# Calculated values of band gaps for crystals of space group P3m1

For 12 crystals of space group P3m1, the band gaps were calculated with rSCAN, using GPAW. The results are collected in the following table. The atomic positions and cells had been relaxed with PBE before the present calculations were made. No calculation was needed for the mean atomic mass, which was obtained from the formula of each crystal.

```
crystal	band gap (eV)	mean atomic mass (u)
AlInSbP	0.0	74
NbGaC2	0.0	47
VGaC2	0.0	36
TaGaC2	0.0	69
CuAg2Br2Cl	0.5	79
Mg3ZnHg2Te6	0.9	109
Mg3ZnHg2Se6	0.9	84
AlInAsP	1.1	62
YScGaN3	1.2	41
MgZnTe2	1.9	86
Al2AsP	2.1	40
Li2CuBr2Cl	2.3	45
```

Averaged over the 3 crystals that contain carbon, the band gap came to 0.0 eV, against 1.2 eV for the remaining crystals. Across these crystals, the mean atomic mass did not follow the band gap in any recognisable way. It should be kept in mind that some of these crystals existed only on paper, and calculations of this kind did not establish whether each could be made.